### Computed maximum zone-centre phonon frequency without LO shift, formation energy, density and minimum optical phonon frequency for a set of crystals of space group I4/mcm

What follows is a table of 14 crystals of space group I4/mcm together with their maximum zone-centre phonon frequency without LO shift, formation energy, density and minimum optical phonon frequency, each value calculated with PBEsol in VASP 6.6.1.

```
crystal	max. phonon at Γ, no LO shift (cm⁻¹)	formation energy (eV/atom)	density (g/cm³)	min. optical phonon at Γ (cm⁻¹)
Ta2Rh	335	-0.299	15.394	92.23
CuBi2	93	0.158	11.428	12.22
Th2Al	273	-0.226	10.014	72.15
In2Ni	209	-0.159	8.822	88.90
In2Co	238	-0.021	8.748	43.74
Cr2B	667	-0.419	6.970	19.85
PdSi2	391	-0.223	6.134	77.76
MnZnO3	919	-1.455	5.930	-254.01
AlInTe2	330	-0.343	5.700	-35.23
Al5Pt	455	-0.438	5.462	107.69
Sc2Fe	270	-0.095	4.532	-44.03
Al5Pd	424	-0.321	3.995	116.52
Al5Co	438	-0.272	3.519	137.41
Cs3MgCl5	383	-2.008	3.261	29.86
```

Looking at the minimum optical phonon frequency column, Al5Co stands at the top with 137.41 cm⁻¹, whereas MnZnO3, at -254.01 cm⁻¹, has the lowest minimum optical phonon frequency of the table. The maximum zone-centre phonon frequency without LO shift gives little indication of the minimum optical phonon frequency here, since the two do not follow each other in any clear way.

In the phonon table, a negative frequency stands for an imaginary one, which means that the structure is not stable in this form.